Calculations with r2SCAN in VASP provide the Fermi velocity and maximum atomic spin moment of the 15 crystals that contain iron gathered in the table below. Before these calculations were made, the structures had been relaxed with a different method, PBEsol.

```
crystal,structure,mean Fermi velocity (×10⁵ m/s),max. spin moment of an atom (μB)
Fe3Co,Immm,5.49,2.757
Fe3Ge,Cu3Au type,4.83,2.605
FeRu2Pb,Heusler,4.50,3.299
MnFeNiPd,P4mm,4.49,3.799
FeRu2Si,Heusler,4.20,3.172
Fe3Ge,Fm-3m,4.04,2.617
Ta2FeRu,P4/mmm,3.99,1.870
Fe3W,Cu3Au type,3.58,1.611
FeCoPt,Imm2,3.36,3.022
FeCoNi,I4mm,3.22,2.825
GaFe3,Fm-3m,3.01,2.515
HfFeCoNi,Pmm2,2.94,2.878
FeNi3,I4/mmm,2.83,3.061
MnFe2Co,C2/m,2.67,3.060
MnGaFeCo,F-43m,2.32,2.691
```

No clear connection between the maximum atomic spin moment and the Fermi velocity can be made out in this table.